Calculations with PBEsol, run in VASP, provide the formation energy and density of states near the Fermi level of the 12 crystals of four elements below.

| crystal | structure | formation energy (eV/atom) | DOS within 0.2 eV of the Fermi level (states/eV per atom) |
|---|---|---|---|
| HgPb2Te2Se | I4/mmm | −0.24 | 0.22 |
| Mn2ZnNi4Si | R-3m | −0.29 | 0.62 |
| CaCo2AsP | I4mm | −0.80 | 0.57 |
| TiIrRu2Si4 | Pm | −0.56 | 0.42 |
| CoPd3Si2Ge2 | P4mm | −0.43 | 0.23 |
| TiAl3NiPt | Amm2 | −0.66 | 0.51 |
| CrMoTe2C2 | P2/m | 0.72 | 0.45 |
| ZrTa2NbN4 | P2/m | −1.35 | 0.39 |
| Hf2Nb3CN4 | Cm | −1.41 | 0.36 |
| CaTiAsBr | Pmm2 | −0.84 | 0.89 |
| Hf2Mo2CN | Cmmm | −0.74 | 0.60 |
| Pt2Te2SeS | P3m1 | −0.39 | 0.30 |

The formation energy ranges from −1.41 eV/atom for Hf2Nb3CN4 to 0.72 eV/atom for CrMoTe2C2. Knowing the formation energy of a crystal here says little about its density of states near the Fermi level. Among the crystals that contain tellurium, 3 in number, the formation energy averages 0.03 eV/atom. Among the rest it averages −0.79 eV/atom.